The table below gives the band gap and effective electron mass of 8 crystals that contain strontium. All values were obtained from PBEsol calculations carried out in VASP 6.6.1.

| crystal | structure | band gap (eV) | electron mass (mₑ) |
|---|---|---|---|
| SrSn2PbO6 | Pmm2 | 1.25 | 0.25 |
| Sr3MgHF7 | Amm2 | 4.09 | 1.43 |
| SrLi2Nb2O7 | I4/mmm | 1.55 | 0.40 |
| SrSn2PbO6 | Fm-3m | 1.36 | 0.22 |
| Sr2ScTaO6 | Fm-3m | 3.12 | 0.53 |
| SrZnTeSe | R3m | 0.97 | 0.28 |
| SrSe | CsCl type | 1.20 | 0.39 |
| SrAl2B2O7 | R32 | 4.67 | 0.54 |

Sr3MgHF7 shows the largest effective electron mass (1.43 mₑ) and SrSn2PbO6 (Fm-3m) the smallest (0.22 mₑ). The effective electron mass and the band gap broadly increase together across the table. This tendency is not without exceptions. SrZnTeSe has a larger effective electron mass than SrSn2PbO6 (Fm-3m) (0.28 mₑ against 0.22 mₑ), yet its band gap is smaller (0.97 eV against 1.36 eV). Although their effective electron masses are nearly equal, at 0.53 mₑ for Sr2ScTaO6 and 0.54 mₑ for SrAl2B2O7, the two crystals differ markedly in band gap: 3.12 eV against 4.67 eV.

Not all of the crystals listed need be obtainable in practice. Calculations such as these do not address that question, and some of the structures exist only on paper.